For 14 point defects in crystals that contain oxygen, the table gives the maximum gap near the Fermi level, maximum atomic spin moment and outward shift of the neighbours, as calculated with r2SCAN in VASP.

```
crystal    crystal structure                                      defect  max. gap near the Fermi level (eV)  max. spin moment of an atom (μB)  mean outward shift of neighbours (Å)
MnCO3                   R-3c                 C vacancy, cell of 39 atoms                               1.174                               4.6                                  0.39
BSbO4                    I-4                Sb vacancy, cell of 23 atoms                               1.098                               1.0                                  0.44
Li2SiO3               Cmc2_1                Si vacancy, cell of 35 atoms                               4.509                               0.8                                 -0.14
KTaO3       cubic perovskite                Ta vacancy, cell of 34 atoms                               2.228                               0.6                                  0.13
La2TaNbO8                 P2  La vacancy (site 2 of 2), cell of 23 atoms                               2.328                               0.5                                  0.14
BaTiO3                  Amm2                Ba vacancy, cell of 29 atoms                               2.414                               0.4                                  0.04
MgZn2O3                   R3  Mg vacancy (site 1 of 2), cell of 23 atoms                               1.976                               0.3                                  0.22
Mg2GeO4               spinel                Mg vacancy, cell of 27 atoms                               3.364                               0.3                                  0.12
MgZnCdO3                  Cm  Cd vacancy (site 1 of 2), cell of 35 atoms                               1.253                               0.3                                  0.11
Rh2O3                   R-3c                Rh vacancy, cell of 39 atoms                               0.274                               0.3                                  0.10
YAuO2               P6_3/mmc                 Y vacancy, cell of 31 atoms                               2.932                               0.3                                  0.26
ZnN2O6                  Pa-3                Zn vacancy, cell of 35 atoms                               3.630                               0.1                                  0.10
K3TaO8                 I-42m   K vacancy (4-fold site), cell of 23 atoms                               3.814                               0.1                                  0.01
NaLiTa2O6                 R3                Na vacancy, cell of 39 atoms                               4.940                               0.1                                  0.03
```

Range of the outward shift of the neighbours: from -0.14 Å for the Si vacancy in Li2SiO3 to 0.44 Å for the Sb vacancy in BSbO4. Crystals with a larger maximum gap near the Fermi level mostly have a smaller outward shift of the neighbours. An exception: the maximum gap near the Fermi level of the Y vacancy in YAuO2 is larger than that of the Rh vacancy in Rh2O3 (2.932 eV against 0.274 eV), but its outward shift of the neighbours is larger (0.26 Å against 0.10 Å).